The table lists the work function and mean nearest-neighbour distance of 10 films that contain titanium, calculated with PBEsol in VASP.

| crystal | crystal structure | film | work function (eV) | mean nearest-neighbour distance (Å) |
|---|---|---|---|---|
| TiTaGe2(010) | Amm2 | 9.0 Å | 3.805 | 2.6313 |
| NaLiTi2O4(010) | C2/m | 4.4 Å | 2.519 | 1.9768 |
| TiTa2W2C5(110) | I4/mmm | 6.6 Å | 3.925 | 2.1034 |
| ZrTi2(11-20) | P-6m2 | 11.7 Å | 4.335 | 2.7339 |
| ZrTiSi2(100) | Pmn2_1 | 7.4 Å | 3.782 | 2.4884 |
| ScTiFe2Sb2(110) | – | 8 Å, Sc at the surface | 3.717 | 2.4760 |
| HfTi3(0001) | – | 9 Å, Hf at the surface | 4.470 | 2.7510 |
| Ti2Al3Si(010) | – | 12 Å, Si at the surface | 3.969 | 2.7149 |
| Ti5VC6(010) | C2/m | 9.0 Å | 3.727 | 2.0421 |
| HfTi3N2(010) | Amm2 | 7.0 Å | 3.635 | 2.0516 |

Of the crystals listed, HfTi3(0001) has the largest mean nearest-neighbour distance (2.7510 Å) and NaLiTi2O4(010) the smallest (1.9768 Å). Crystals with a larger mean nearest-neighbour distance tend to have a larger work function. Counter to this, ZrTiSi2(100) combines a larger mean nearest-neighbour distance than TiTa2W2C5(110) (2.4884 Å against 2.1034 Å) with a smaller work function (3.782 eV against 3.925 eV).